**Calculated band gap on the k-point mesh, maximum atomic spin moment and formation energy of crystals that contain nickel**

Using VASP 6.6.1 with PBE+U, we obtained the band gap on the k-point mesh, maximum atomic spin moment and formation energy of 10 crystals that contain nickel, listed below. Gaps under 0.1 eV are given as zero.

```
crystal            gap on the k-point mesh (eV)  max. spin moment of an atom (μB)  formation energy (eV/atom)
Eu4MgNi (F-43m)                             0.0                              6.85                       -0.07
Eu3Ni7B2 (P-6m2)                            0.0                              6.79                       -0.17
Sr7MnNi2O12 (C2)                            0.0                              3.87                       -2.45
SrLaNi3O7 (Cm)                              1.6                              2.05                       -1.89
Na2NiCuF6 (P4mm)                            0.0                              1.85                       -2.41
NiAgF4 (P2_1/c)                             0.1                              1.82                       -1.87
NiHgC2O6 (R-3)                              1.8                              1.81                       -1.50
Sr2NiTeO6 (I4/m)                            2.0                              1.80                       -2.32
Ba2NiSeO6 (Fm-3m)                           0.0                              1.80                       -2.04
LiNi5O5F (P4/mmm)                           3.2                              1.75                       -1.54
```

The band gap on the k-point mesh and the maximum atomic spin moment broadly move in opposite directions: where the band gap on the k-point mesh is larger, the maximum atomic spin moment is mostly smaller. SrLaNi3O7 and Ba2NiSeO6 go against this trend: SrLaNi3O7 has the larger band gap on the k-point mesh of the two (1.6 eV against 0.0 eV), yet its maximum atomic spin moment is larger (2.05 μB against 1.80 μB).